**Crystals of space group R3m that contain carbon: lattice parameter a and density**

Listed are 8 crystals of space group R3m that contain carbon together with their lattice parameter a and density. The values were calculated in CP2K with optB88-vdW. Unlike the other columns, the mean atomic mass is obtained from the formula alone and not from the calculations.

| crystal | a (Å) | mean atomic mass (u) | density (g/cm³) |
|---|---|---|---|
| Si6GeSnC6 | 3.2435 | 30.85 | 4.08 |
| GeSiC2 | 3.1802 | 31.18 | 4.55 |
| Zn2Si2C3 | 3.2655 | 31.85 | 4.59 |
| Zn2Ga2C3 | 3.4199 | 43.75 | 5.66 |
| LaYCF | 3.6538 | 64.71 | 5.99 |
| Zr2NbMoC4 | 3.2351 | 52.42 | 7.34 |
| TaSiC2 | 3.2075 | 58.26 | 7.81 |
| RuWC | 2.9282 | 98.97 | 13.87 |

The density and the mean atomic mass tend to increase together: where the density is higher, the mean atomic mass is mostly higher too. One departure from this pattern concerns Zr2NbMoC4 and LaYCF. The density of Zr2NbMoC4 is higher (7.34 g/cm³ against 5.99 g/cm³), while its mean atomic mass is lower (52.42 u against 64.71 u). Although its atoms are heavier, LaYCF is the less dense of the two, because they take up more room: a volume per atom of 17.9 Å³ against 11.9 Å³ for Zr2NbMoC4.

Calculations of this kind do not establish whether all of these crystals can be made, and some of them exist only on paper.